Crystals of space group I-43m: formation energy and net spin moment per atom

For 10 crystals of space group I-43m we list here the formation energy and net spin moment per atom, which were obtained from calculations with PBE+U, carried out in VASP 6.6.1.

| crystal | formation energy (eV/atom) | net moment per atom (μB) |
|---|---|---|
| Gd3Ir4As4 | -0.56 | 1.99 |
| Eu4LuMg24 | -0.03 | 1.05 |
| Eu4LuHg24 | -0.22 | 1.00 |
| Ca4Cr6O13 | -2.33 | 0.78 |
| Zn3Cr4O6F6 | -2.05 | 0.63 |
| Mn4Co3O6F6 | -1.86 | 0.37 |
| Li12EuMg16 | -0.01 | 0.26 |
| EuMg16Al12 | -0.06 | 0.25 |
| Ni3Sb4O6F6 | -2.05 | 0.10 |
| CrTl3O3 | -1.05 | 0.00 |

Of the crystals listed, Li12EuMg16 has the highest formation energy, -0.01 eV/atom, and Ca4Cr6O13 the lowest, at -2.33 eV/atom. No clear connection between the net spin moment per atom and the formation energy can be made out in this table.